We calculated the effective hole mass, formation energy, volume per atom and minimum direct gap of 7 crystals of space group P2 at the PBEsol level with VASP. The values are listed in the table below.

```
crystal   hole mass (mₑ)  formation energy (eV/atom)  volume per atom (Å³)  minimum direct gap (eV)
AuW2SbO8             1.2                     -1.6353                  13.3                     1.43
TaAl2PO8             1.8                     -2.7101                   9.0                     3.51
Zn2TeSe              0.1                     -0.3778                  22.6                     0.43
Y2TaNbO8             1.8                     -3.3376                  12.1                     3.81
WGePbO6              2.9                     -1.6736                  20.7                     3.68
Al8As5P3             0.3                     -0.4834                  22.0                     1.33
CaZnW2O8             2.5                     -2.3271                  12.0                     3.26
```

Across the table, the volume per atom is largest for Zn2TeSe (22.6 Å³) and smallest for TaAl2PO8 (9.0 Å³). As a rule, though not in every case, the formation energy is higher for crystals whose volume per atom is larger. The trend does not hold for Y2TaNbO8 and TaAl2PO8. The volume per atom is larger for Y2TaNbO8 (12.1 Å³) than for TaAl2PO8 (9.0 Å³), but the formation energy of Y2TaNbO8, -3.3376 eV/atom, is lower than the -2.7101 eV/atom of TaAl2PO8.